Ionisation energy, mean nearest-neighbour distance and minimum direct gap of films with (11-20) faces that contain sulfur

For 11 films with (11-20) faces that contain sulfur I calculated the ionisation energy, mean nearest-neighbour distance and minimum direct gap with r2SCAN in VASP 6.6.1. The results are in the table that follows.

```
crystal            crystal structure   film  ionisation energy (eV)  mean nearest-neighbour distance (Å)  minimum direct gap (eV)
MgBeHgS3(11-20)                 P3m1  7.7 Å                    6.04                                 2.24                    2.316
MgZnSeS(11-20)                  P3m1  6.0 Å                    6.29                                 2.37                    3.224
Ga4CdAs4S(11-20)                 R3m  6.0 Å                    5.40                                 2.41                    0.950
HgPbS2(11-20)                    R3m  4.1 Å                    5.41                                 2.44                    2.285
Mg3Se2S(11-20)                  P3m1  8.3 Å                    6.50                                 2.45                    3.532
CdHgS2(11-20)                    R3m  8.3 Å                    6.03                                 2.49                    1.480
CdHgSeS(11-20)                   R3m  4.2 Å                    5.86                                 2.50                    1.839
NaYS2(11-20)                    R-3m  4.0 Å                    5.83                                 2.61                    3.585
Pb2SeS(11-20)                   R-3m  4.3 Å                    4.96                                 2.74                    2.089
SnPb4Se3S2(11-20)               R-3m  8.5 Å                    4.50                                 2.76                    1.208
Pb5Se2S3(11-20)                 R-3m  8.5 Å                    4.75                                 2.77                    1.564
```

Sorting the table by mean nearest-neighbour distance puts most crystals in roughly the reverse order by ionisation energy, so a larger mean nearest-neighbour distance usually means a lower ionisation energy. I find that CdHgS2(11-20) and Ga4CdAs4S(11-20) break the tendency. CdHgS2(11-20) has the larger mean nearest-neighbour distance (2.49 Å to 2.41 Å), while its ionisation energy, 6.03 eV, is higher than that of Ga4CdAs4S(11-20), 5.40 eV. With values of 2.44 Å and 2.45 Å, HgPbS2(11-20) and Mg3Se2S(11-20) are almost equal in mean nearest-neighbour distance, yet their ionisation energy differs clearly: 5.41 eV against 6.50 eV. The 4 crystals that contain lead have a mean ionisation energy of 4.91 eV. For the others the mean is 5.99 eV. Of all entries, Mg3Se2S(11-20) shows the highest ionisation energy (6.50 eV), while SnPb4Se3S2(11-20) shows the lowest ionisation energy (4.50 eV).